### Calculated electron affinity, band gap and ionisation energy of sheets that contain bromine

I calculated the electron affinity, band gap and ionisation energy of 8 sheets that contain bromine with LDA, using GPAW, and the values are collected below. The geometries used here had been relaxed with r2SCAN+D3(BJ) in advance.

```
crystal        form  electron affinity (eV)  band gap (eV)  ionisation energy (eV)
Mg4I5Br3   2 layers                    3.06           3.68                    6.74
AuBr       2 layers                    3.89           1.59                    5.49
NbS2Br2    2 layers                    4.21           1.54                    5.75
BiBr3      2 layers                    4.27           2.72                    6.98
InBr3      2 layers                    4.43           2.59                    7.02
Cd3Br4Cl2  2 layers                    4.45           3.10                    7.55
ZrPbBr6    3 layers                    4.54           2.57                    7.11
CdGeBr6    2 layers                    5.51           1.31                    6.82
```

The ionisation energy and the electron affinity tend to go together: a higher ionisation energy mostly comes with a larger electron affinity. One exception is InBr3: its ionisation energy is higher than that of CdGeBr6 (7.02 eV against 6.82 eV), yet its electron affinity is smaller (4.43 eV against 5.51 eV).

Mg4I5Br3 and CdGeBr6 are almost equal in ionisation energy, at 6.74 eV and 6.82 eV. Their electron affinities, 3.06 eV and 5.51 eV, are clearly apart. The largest electron affinity I found is that of CdGeBr6 (5.51 eV). The smallest electron affinity is that of Mg4I5Br3 (3.06 eV).